Table of ionisation energy, minimum direct gap and electron affinity for sheets that contain sulfur

I used PySCF with PBE+D3 to calculate the ionisation energy, minimum direct gap and electron affinity of 6 sheets that contain sulfur. The table collects the results. The crystal structures come from an earlier relaxation with PBE+D3(BJ).

```
crystal,form,ionisation energy (eV),minimum direct gap (eV),electron affinity (eV)
SnS2,3 layers,6.7,1.6,5.4
Sb2S3,3 layers,5.7,0.4,5.3
InS,3 layers,6.1,1.2,5.0
GaInSeS,2 layers,5.8,1.2,4.6
Sb4Se3S3,2 layers,5.1,1.0,4.2
GaS,"turned 180°, S over a hollow",5.9,2.0,3.8
```

I find that a larger minimum direct gap usually goes with a higher ionisation energy here. I note Sb4Se3S3 and Sb2S3 as one departure from the rule. The minimum direct gap of Sb4Se3S3 (1.0 eV) is larger than that of Sb2S3 (0.4 eV), and still its ionisation energy, 5.1 eV, is lower than 5.7 eV.